## Computed distance to the site's neighbours and density of states near the Fermi level for point defects in crystals that contain scandium

Here we collect distance to the site's neighbours and density of states near the Fermi level of 12 point defects in crystals that contain scandium, each value calculated with PBEsol using VASP.

```
crystal,crystal structure,defect,mean distance to neighbours (Å),DOS within 0.4 eV of the Fermi level (states/eV per atom)
ScAl2GaAs4,I4/mmm,"C-doped, cell of 32 atoms",2.19,0.36
ScTaC2,Pmmn,12.5% B,2.30,0.23
Mg2Sc,P6_3/mmc,6.25% Al,3.14,1.03
ScIr2,cubic Laves,"Gd-doped, cell of 24 atoms",3.12,0.77
ScAl2,cubic Laves,"Si-doped, cell of 24 atoms",2.65,0.51
Sc2Al,P6_3/mmc,"Zn-doped, cell of 36 atoms",3.05,1.09
ScNi2,cubic Laves,"Al-doped, cell of 24 atoms",2.41,0.74
ScN,rock salt,12.5% Hf,2.21,0.10
ScZr2CN2,P3m1,25% Nb,2.23,0.24
ScPd3,Cu3Au type,"Sn-doped, cell of 32 atoms",2.84,0.30
ScTaB4,Pmmm,"Nb-doped, cell of 24 atoms",2.45,0.18
ScRu,CsCl type,"Hf-doped, cell of 32 atoms",2.72,0.82
```

- The table shows the density of states near the Fermi level mostly following the distance to the site's neighbours: larger distance to the site's neighbours, higher density of states near the Fermi level.
- Compare Nb-doped ScTaB4 with C-doped ScAl2GaAs4: the distance to the site's neighbours of Nb-doped ScTaB4 is larger (2.45 Å against 2.19 Å), and still its density of states near the Fermi level is lower, at 0.18 states/eV per atom against 0.36 states/eV per atom.
- Among these crystals, Mg2Sc with 6.25% Al shows the largest distance to the site's neighbours (3.14 Å), while C-doped ScAl2GaAs4 shows the smallest (2.19 Å).